### Worked example: the band gap on the k-point mesh and net spin moment per atom of crystals that contain oxygen

For 13 crystals that contain oxygen, the band gap on the k-point mesh and net spin moment per atom were computed with r2SCAN. The program used was VASP. The table summarises the results. Before these calculations were made, the structures were relaxed with PBE+U. Gaps under 0.1 eV are given as zero. The column of mean atomic masses requires no calculation of this kind, since it is determined by the formula alone.

```
crystal      structure  gap on the k-point mesh (eV)  mean atomic mass (u)  net moment per atom (μB)
CrTl2O2F         P-3m1                          0.00                 85.29                      0.50
BaFeNO5             Cm                          0.00                 35.90                      0.55
V3CrHgO10         C2/m                          0.13                 37.69                      0.13
La2YCr3O9       P6_3cm                          0.20                 44.45                      0.60
V2In3Co3O14         Cm                          0.31                 38.51                      0.18
LuCo7O12          Immm                          0.66                 38.97                      0.10
Na2LiCoO3     P4_2/mnm                          0.97                 22.84                      0.00
Li4Al3FeO8        R-3m                          1.41                 18.28                      0.31
TlCoAsO4          C2/c                          1.66                 57.46                      0.00
RbCrSi3O8          P-1                          1.68                 26.90                      0.23
Ca2VTl3O6         Fddd                          1.82                 70.02                      0.00
Cs2Mn2O3        P2_1/c                          2.16                 60.53                      0.00
BaAl2Fe2O7        C2/c                          2.67                 34.58                      0.00
```

- The table suggests an inverse connection between band gap on the k-point mesh and net spin moment per atom. Crystals with a larger band gap on the k-point mesh usually show a smaller net spin moment per atom.
- Not every crystal fits this picture. For Li4Al3FeO8 the band gap on the k-point mesh is 1.41 eV, which is larger than the 0.13 eV of V3CrHgO10, but for V3CrHgO10 the net spin moment per atom is 0.13 μB, and that of Li4Al3FeO8, 0.31 μB, is larger.
- One more exception can be observed. Here RbCrSi3O8 shows a larger band gap on the k-point mesh than LuCo7O12, with 1.68 eV against 0.66 eV, while the net spin moment per atom of RbCrSi3O8 (0.23 μB) is larger than that of LuCo7O12 (0.10 μB).